For 6 crystals of space group I-4m2 that contain sulfur, the Poisson's ratio, shear modulus and longitudinal speed of sound given here were computed at the PBE level using GPAW 26.7.0.

```
crystal    Poisson's ratio  shear modulus (GPa)  longitudinal speed of sound (km/s)
Cd3Se2S              0.344                   16                                3.65
Mg3Se2S              0.342                   17                                5.01
Zn2HgSe2S            0.321                   23                                3.81
Zn2CdSe2S            0.319                   23                                4.20
MgZn2Se2S            0.318                   23                                4.63
Zn3Te2S              0.283                   25                                4.02
```

There is a general tendency for the Poisson's ratio to decrease as the shear modulus increases, with some departures from it.